# Calculated minimum direct gap and volume per atom for crystals that contain tin

For each of 13 crystals that contain tin, the table gives the minimum direct gap and volume per atom as calculated with r2SCAN in VASP 6.6.1.

| crystal | structure | minimum direct gap (eV) | volume per atom (Å³) |
|---|---|---|---|
| Zn2SnF6 | P-62m | 3.759 | 13.913 |
| Mg4TiSnO8 | F-43m | 3.720 | 10.866 |
| Ba3Ti2SnO9 | Amm2 | 3.228 | 13.442 |
| LaNbSn2O6 | R-3 | 2.784 | 15.309 |
| SnSiO3 | cubic perovskite | 2.490 | 9.948 |
| Ba4CaSn5O15 | P4/mmm | 2.305 | 13.914 |
| BaSnO2 | P4mm | 1.518 | 18.606 |
| Tl2SnPbF6 | P4/mmm | 0.977 | 20.965 |
| Hf3SnS8 | P2 | 0.835 | 21.958 |
| Si5Sn | P31m | 0.794 | 22.225 |
| Sn4Se5S3 | Cm | 0.721 | 25.897 |
| MgCu2SnS4 | I-4 | 0.703 | 20.561 |
| Si4Ge3Sn | Pmm2 | 0.622 | 22.680 |

Zn2SnF6 has the largest minimum direct gap (3.759 eV), while Si4Ge3Sn has the smallest minimum direct gap (0.622 eV). As a tendency, a larger volume per atom goes with a smaller minimum direct gap. Compare Zn2SnF6 with SnSiO3: the volume per atom is 13.913 Å³ against 9.948 Å³, so larger for Zn2SnF6, while the minimum direct gap of Zn2SnF6 is larger, 3.759 eV against 2.490 eV. Hf3SnS8 relative to MgCu2SnS4 is a further case. Its volume per atom is larger (21.958 Å³ and 20.561 Å³ respectively), whereas its minimum direct gap is larger (0.835 eV and 0.703 eV respectively). A similar volume per atom does not mean a similar minimum direct gap. For Zn2SnF6 and Ba4CaSn5O15 the volume per atom is 13.913 Å³ and 13.914 Å³, but the minimum direct gap is 3.759 eV and 2.305 eV.